Computed Fermi velocity and mean nearest-neighbour distance of crystals of space group Pmmn

For 8 crystals of space group Pmmn, the Fermi velocity and mean nearest-neighbour distance were computed with GPAW 26.7.0 using PBEsol. The values are collected in the table below.

| crystal | mean Fermi velocity (×10⁵ m/s) | mean nearest-neighbour distance (Å) |
|---|---|---|
| PtIr | 3.99 | 2.673 |
| AlCu | 7.98 | 2.508 |
| CoSi | 2.62 | 2.330 |
| NiCu | 2.31 | 2.458 |
| CuAu | 10.46 | 2.617 |
| NaCd | 9.37 | 3.128 |
| AlAg | 9.30 | 2.693 |
| PdSi | 7.20 | 2.467 |

- A higher Fermi velocity generally goes along with a larger mean nearest-neighbour distance in this table.
- A comparison of AlCu with PtIr runs the other way. With 7.98 ×10⁵ m/s against 3.99 ×10⁵ m/s, the Fermi velocity of AlCu is higher, while its mean nearest-neighbour distance, 2.508 Å against 2.673 Å, is smaller.
- The mean nearest-neighbour distance ranges from 2.330 Å for CoSi to 3.128 Å for NaCd.